The following table covers 13 crystals of space group C2/m. The minimum optical phonon frequency and shear modulus given there were calculated in MACE with MACE-MPA-0. The mean atomic mass follows from the formula alone and was not calculated.

```
crystal     min. optical phonon at Γ (cm⁻¹)  shear modulus (GPa)  mean atomic mass (u)
Ba4NbInO8                            -153.4                47.28                  63.2
TaWSi2Ge2                             117.1               133.71                  94.4
NiRuMo                                 82.6                63.87                  85.2
Cu3Au5Sn8                              26.2                18.89                 132.8
Sr4ScNbSe8                            -73.4                18.29                  80.0
Sc4CoIr7                               37.4                76.98                 132.0
Co3Bi2P2                               63.7                29.33                  93.8
Sr4CuAgO8                              80.2                47.97                  46.4
NaLaSn2O6                              40.7                27.20                  49.5
LiAg3I4                                16.9                 9.19                 104.8
Lu4TiSe4O4                             59.2                44.51                  86.7
Al6Co5Pd                              118.8                94.82                  46.9
BaWP2O8                                37.7                26.46                  42.6
```

- Crystals with a higher shear modulus tend, on the whole, to have a higher minimum optical phonon frequency as well.
- An exception can be seen in Ba4NbInO8, whose shear modulus (47.28 GPa) is higher than that of BaWP2O8 (26.46 GPa), while its minimum optical phonon frequency (-153.4 cm⁻¹) is lower than that of BaWP2O8 (37.7 cm⁻¹).
- The tendency does not hold for Sc4CoIr7 and Co3Bi2P2 either. Of these two, Sc4CoIr7 has the higher shear modulus (76.98 GPa versus 29.33 GPa), and yet its minimum optical phonon frequency of 37.4 cm⁻¹ is lower than that of Co3Bi2P2, which is 63.7 cm⁻¹.
- The minimum optical phonon frequency is highest for Al6Co5Pd and lowest for Ba4NbInO8, at 118.8 cm⁻¹ and -153.4 cm⁻¹.
- For Ba4NbInO8 and Sr4CuAgO8, the shear modulus hardly differs (47.28 GPa against 47.97 GPa), while the minimum optical phonon frequency differs clearly (-153.4 cm⁻¹ against 80.2 cm⁻¹).

I should point out that a negative phonon frequency in the table stands for an imaginary one, and that its presence shows the structure is not stable in the form considered.